The densities of states near the Fermi level of crystals that contain silver

Calculations with revTPSS in VASP give the densities of states near the Fermi level of the 7 crystals that contain silver listed in the table below. All crystal structures were first relaxed with a different method, namely r2SCAN, and then used in these calculations. The mean atomic mass in the table is not a result of the calculations. It follows directly from the formula.

```
crystal      structure  mean atomic mass (u)  DOS within 0.2 eV of the Fermi level (states/eV per atom)
AgBi3As2Te2      P-4m2                142.48                                                       0.33
Ag4Pt            Im-3m                125.31                                                       0.26
CuAgAuSn          P3m1                121.77                                                       0.39
Ag3Sn4          I4/mmm                114.06                                                       0.39
InAg                Pm                111.34                                                       0.31
Zr2AgC        P6_3/mmc                 75.58                                                       0.85
Cu7Ag            P-6m2                 69.09                                                       0.32
```

In this set of crystals, knowing the density of states near the Fermi level tells us little about the mean atomic mass. The two show no clear connection. Of all the crystals in the table, Zr2AgC has the highest density of states near the Fermi level, 0.85 states/eV per atom, and Ag4Pt the lowest, 0.26 states/eV per atom.